**Calculated lattice parameter a and band gap for crystals of space group P-43m**

This page collects 10 crystals of space group P-43m together with their lattice parameter a and band gap, which we calculated with OFR2 using VASP 6.6.1.

| crystal | a (Å) | band gap (eV) |
|---|---|---|
| Cu3AsS4 | 5.25 | 0.00 |
| Cd4Te3Se | 6.39 | 0.80 |
| Si4GeC3 | 4.67 | 0.00 |
| Ti4PdPt3Ge4 | 5.92 | 1.01 |
| Si4Ge3C | 5.23 | 0.00 |
| In7Au4Pd | 6.46 | 0.00 |
| Nb4Co4SiGe3 | 5.63 | 1.14 |
| Hf4PdPt3Ge4 | 6.09 | 0.97 |
| Cd4TeSe3 | 6.19 | 0.69 |
| InAu4Pd7 | 6.11 | 0.00 |

We could not find any clear connection between the lattice parameter a and the band gap in these crystals. Hf4PdPt3Ge4 and InAu4Pd7 have nearly the same lattice parameter a, 6.09 Å and 6.11 Å, yet their band gap differs clearly, at 0.97 eV and 0.00 eV.